Density of states near the Fermi level and work function of 7 films with (0001) faces, from PBE calculations in CP2K 2026.2. Crystal structures relaxed with PBEsol before these calculations.

```
crystal       crystal structure                     film  DOS within 0.2 eV of the Fermi level (states/eV per atom)  work function (eV)
Zn(0001)                    hcp                   20.9 Å                                                        0.2               4.179
La2Lu3(0001)                  –  13 Å, La at the surface                                                        1.8               3.261
TaCo3(0001)                R-3m                   10.3 Å                                                        1.5               4.831
TaSi2(0001)              P6_422                   10.9 Å                                                        0.7               4.346
CdAg3(0001)            P6_3/mmc                    9.5 Å                                                        0.4               4.471
TiNb(0001)                    –   9 Å, Nb at the surface                                                        1.7               4.998
PtRu2(0001)                   –  13 Å, Pt at the surface                                                        0.9               5.470
```

In this table, density of states near the Fermi level does not follow work function in any clear way. Of all entries, La2Lu3(0001) has the highest density of states near the Fermi level and Zn(0001) the lowest density of states near the Fermi level, with 1.8 states/eV per atom and 0.2 states/eV per atom.